# Table of minimum direct gaps for crystals of space group I-42d

We calculated the minimum direct gaps of 9 crystals of space group I-42d with evGW0@r2SCAN in VASP. The results are collected in the table below. Before these calculations, the structures had been relaxed with r2SCAN, which is a different method. The mean atomic mass follows from the chemical formula alone, so it is not a calculated result.

```
crystal  mean atomic mass (u)  minimum direct gap (eV)
AlAuSe2                 95.47                    1.199
ZnGeAs2                 71.96                    1.219
InAgS2                  71.70                    1.476
LiInSe2                 69.93                    3.129
AlCuSe2                 62.12                    2.036
LiGaSe2                 58.65                    3.908
BeGeAs2                 57.87                    1.752
NaInS2                  50.48                    3.817
LiInS2                  46.47                    3.975
```

The largest minimum direct gap in the table belongs to LiInS2 (3.975 eV), and the smallest to AlAuSe2 (1.199 eV). The table shows a tendency for the mean atomic mass to decrease as the minimum direct gap increases. Some crystals do not fit this tendency. Compare LiInSe2 and BeGeAs2. LiInSe2 has the larger minimum direct gap, 3.129 eV against 1.752 eV. Its mean atomic mass, however, is higher: 69.93 u against 57.87 u. Split the table in two groups. The 3 crystals that contain lithium have a mean minimum direct gap of 3.671 eV, and all others have a mean of 1.917 eV.